The density of states near the Fermi level and net spin moment per atom in this table were calculated for 13 films that contain silicon with PBEsol. The calculations were run in Quantum ESPRESSO 7.5.

| crystal | crystal structure | film | DOS within 0.2 eV of the Fermi level (states/eV per atom) | net moment per atom (μB) |
|---|---|---|---|---|
| CrMoSi2(001) | P2_1 | 14.1 Å | 0.817 | 0.22 |
| VPtSi(10-10) | P6_3/mmc | 3.6 Å | 1.088 | 0.00 |
| LaMn2Si2(101) | I4/mmm | 3.7 Å | 0.850 | 1.20 |
| VSi2(0001) | – | 10 Å, V at the surface | 0.657 | 0.19 |
| CrRu2Si(110) | Heusler | 8.3 Å | 0.950 | 0.47 |
| TiVSi2(100) | – | 7 Å, V at the surface | 0.891 | 0.04 |
| Co3Si(0001) | P6_3/mmc | 7.9 Å | 1.337 | 0.88 |
| NiMoSi(110) | half-Heusler | 9.8 Å | 1.168 | 0.26 |
| CoRuSi2(001) | P2_1 | 4.6 Å | 0.740 | 0.01 |
| V2Ni3Si4(111) | – | 9 Å, V at the surface | 0.743 | 0.29 |
| CaMnSi(100) | P4/nmm | 3.9 Å | 0.903 | 1.04 |
| MnCoNiSi(110) | – | 8 Å, Ni at the surface | 0.534 | 1.12 |
| TiTaSiGe(11-20) | – | 7 Å, Ge at the surface | 0.806 | 0.05 |

LaMn2Si2(101) shows the largest net spin moment per atom in the table (1.20 μB), while the smallest belongs to VPtSi(10-10) (0.00 μB). No clear connection between the net spin moment per atom and the density of states near the Fermi level can be seen among these crystals. Averaged over the 3 crystals that contain manganese, the net spin moment per atom is 1.12 μB, compared with 0.24 μB for the rest.